Computed Young's modulus and mean nearest-neighbour distance of crystals of space group P4/mmm that contain sulfur

For 11 crystals of space group P4/mmm that contain sulfur, the Young's modulus and mean nearest-neighbour distance were obtained from PET-OMAD-S calculations carried out in UPET, and the results are compiled below.

| crystal | Young's modulus (GPa) | mean nearest-neighbour distance (Å) |
|---|---|---|
| Ba2TeS | 50.31 | 3.3386 |
| Pb4Te2SeS | 56.71 | 3.1249 |
| Pb2TeS | 58.91 | 3.1042 |
| Ca2TeS | 75.29 | 2.9983 |
| SrCaS2 | 88.32 | 2.9072 |
| CaMgS2 | 108.57 | 2.7178 |
| YScS2 | 120.36 | 2.6616 |
| NaLiSc2S4 | 119.01 | 2.5431 |
| SnSF2 | 88.39 | 2.1668 |
| ZrSF2 | 107.25 | 2.1667 |
| WS2O | 162.36 | 2.1132 |

As a general tendency, crystals whose Young's modulus is higher have a smaller mean nearest-neighbour distance. This tendency is not followed by YScS2 and ZrSF2. Although the Young's modulus of YScS2 is higher (120.36 GPa against 107.25 GPa), its mean nearest-neighbour distance of 2.6616 Å is larger than the 2.1667 Å of ZrSF2. Averaged over the 4 crystals that contain tellurium, the Young's modulus amounts to 60.30 GPa. The average over the rest of the table is 113.47 GPa. Similar Young's moduli are obtained for SrCaS2 and SnSF2 (88.32 GPa against 88.39 GPa), whereas their mean nearest-neighbour distances are clearly distinct (2.9072 Å against 2.1668 Å).